## Crystals of three elements compared by shear modulus, refractive index and bulk modulus

Here are 11 crystals of three elements with their shear modulus, refractive index and bulk modulus, all calculated with PBEsol in ABINIT 10.8.3.

```
crystal,structure,shear modulus (GPa),long-wavelength refractive index,bulk modulus (GPa)
B3PN2,I-4m2,253.80,2.82,274
KTaO3,cubic perovskite,129.27,2.33,203
ScInN2,R-3m,110.10,3.02,195
YScN2,P3m1,50.98,2.68,141
ScInN2,P-4m2,44.05,2.62,141
CaPbF4,R-3m,28.04,1.70,80
MgZnSe2,P3m1,19.11,2.45,55
CaLiH3,cubic perovskite,56.68,2.34,51
BaLiH3,cubic perovskite,42.78,2.31,41
K3I2Cl,P-3m1,7.13,1.68,14
Cs2BrCl,R-3m,6.14,1.61,14
```

The refractive index is highest for ScInN2 (R-3m), at 3.02, and lowest for Cs2BrCl, at 1.61. I see a tendency for the bulk modulus to be higher in crystals whose refractive index is higher. YScN2 and KTaO3 go against this: YScN2 has the higher refractive index (2.68 against 2.33), yet its bulk modulus is lower, 141 GPa against 203 GPa. Of the crystals in the table, 4 contain nitrogen. Their mean refractive index is 2.79, against 2.06 for the others.